The table lists the surface energy and mean nearest-neighbour distance of 9 films that contain zinc. All values were calculated with MACE-MPA-0 in MACE.

| crystal | crystal structure | film | surface energy (J/m²) | mean nearest-neighbour distance (Å) |
|---|---|---|---|---|
| ZnO(100) | P4_2/mnm | 11.0 Å | 0.6 | 1.939 |
| MgZnCdO3(11-20) | P3m1 | 6.6 Å | 0.9 | 1.973 |
| ZnAg2SnO4(010) | C2/m | 6.4 Å | 0.7 | 2.041 |
| ZnSnN2(11-20) | P-6m2 | 5.4 Å | 1.1 | 2.094 |
| MgZn2S3(100) | I-4m2 | 5.8 Å | 0.5 | 2.339 |
| ZnHgSeS(11-20) | R3m | 8.3 Å | 0.2 | 2.411 |
| ZnTe(110) | zinc blende | 6.5 Å | 0.2 | 2.636 |
| Mg3Zn2CdTe6(10-10) | P31m | 6.7 Å | 0.2 | 2.689 |
| ZnPb(110) | CsCl type | 15.5 Å | 0.3 | 3.118 |

Crystals with a higher surface energy mostly have a smaller mean nearest-neighbour distance. ZnSnN2(11-20) does not fit this pattern when set beside ZnO(100). Its surface energy is higher, 1.1 J/m² against 0.6 J/m². Its mean nearest-neighbour distance is larger, 2.094 Å against 1.939 Å. The 3 crystals that contain oxygen have a mean surface energy of 0.7 J/m². The others have a mean of 0.4 J/m².